Table of mean nearest-neighbour distance and formation energy for crystals that contain lead

For 11 crystals that contain lead, the mean nearest-neighbour distance and formation energy were calculated with PBE using the unnamed code. The results are given in the table below. The mean atomic mass column was determined from the composition alone and did not depend on the calculations.

| crystal | mean nearest-neighbour distance (Å) | formation energy (eV/atom) | mean atomic mass (u) |
|---|---|---|---|
| AuHgPb8 (C222) | 3.02 | 0.01 | 205.5 |
| Pt5SnPb (P4/mmm) | 2.83 | -0.19 | 185.9 |
| Rb2SnPbI6 (P4/mmm) | 3.41 | -1.03 | 125.8 |
| CdPbTeS (R3m) | 2.93 | -0.40 | 119.8 |
| Ni6Pb2B (P-62m) | 2.28 | 0.06 | 86.4 |
| ZnNi4Pb (P-6m2) | 2.45 | 0.11 | 84.6 |
| Si2Ge4SnPb (Pm) | 2.50 | 0.16 | 84.1 |
| Si3Sn2Pb2C3 (R3m) | 2.19 | 0.65 | 77.2 |
| BaTi2PbO6 (I4mm) | 2.02 | -2.71 | 53.6 |
| Ti2NbPbO6 (P4/mmm) | 2.09 | -2.03 | 49.2 |
| LiTiPbH6 (P4_2/mmc) | 1.91 | 0.15 | 29.8 |

Of the crystals in the table, Rb2SnPbI6 had the largest mean nearest-neighbour distance (3.41 Å) and LiTiPbH6 the smallest mean nearest-neighbour distance (1.91 Å). Crystals with a larger mean nearest-neighbour distance generally had a higher mean atomic mass, although the trend was not strict. Compared with Ni6Pb2B, Si2Ge4SnPb had a larger mean nearest-neighbour distance (2.50 Å against 2.28 Å) but a lower mean atomic mass (84.1 u against 86.4 u), contrary to the trend.